The following table holds 15 crystals that contain sulfur. For each of them the bulk modulus, minimum optical phonon frequency, density and maximum zone-centre phonon frequency without LO shift were calculated with MACE-MPA-0+D3(BJ), and the program used was MACE.

| crystal | structure | bulk modulus (GPa) | min. optical phonon at Γ (cm⁻¹) | density (g/cm³) | max. phonon at Γ, no LO shift (cm⁻¹) |
|---|---|---|---|---|---|
| Zn3Hg3Te5S | P3m1 | 46 | 16.8 | 6.69 | 258 |
| Bi2S3 | R-3m | 30 | 45.9 | 6.61 | 270 |
| Cd3Hg3Se5S | P3m1 | 46 | 14.6 | 6.59 | 252 |
| Sb3AsTe5S | R3m | 41 | 26.1 | 6.42 | 219 |
| Cd3Hg2SeS4 | R3m | 54 | 16.5 | 5.97 | 282 |
| Sn3Se5S | Cm | 28 | 34.2 | 5.76 | 275 |
| Zr2Se3S | P3m1 | 34 | 24.3 | 5.21 | 302 |
| Ga4Te2SeS | Pm | 35 | 53.1 | 5.12 | 281 |
| Zn5HgS6 | P3m1 | 74 | 26.8 | 4.87 | 336 |
| GaIn3Se2S2 | P3m1 | 31 | 21.4 | 4.86 | 283 |
| Zn2Cd4SeS5 | P3m1 | 58 | 17.0 | 4.77 | 320 |
| HfTiSn2S8 | C2/m | 59 | 42.6 | 4.55 | 339 |
| Cs2ZnS2O6 | R-3m | 47 | 76.4 | 4.32 | 848 |
| Ti2Sn3S10 | C2/m | 48 | 55.8 | 4.14 | 347 |
| Mg2ZnTe2S | P3m1 | 42 | 26.7 | 3.89 | 357 |

The density and the maximum zone-centre phonon frequency without LO shift tend to move in opposite directions: crystals with a higher density usually have a lower maximum zone-centre phonon frequency without LO shift. Zn3Hg3Te5S and Sb3AsTe5S go against the tendency. Although the density of Zn3Hg3Te5S is higher (6.69 g/cm³ versus 6.42 g/cm³), its maximum zone-centre phonon frequency without LO shift is higher than that of Sb3AsTe5S (258 cm⁻¹ versus 219 cm⁻¹). Calculations of this kind do not tell us whether all of these crystals can actually be made. Some of them exist only on paper.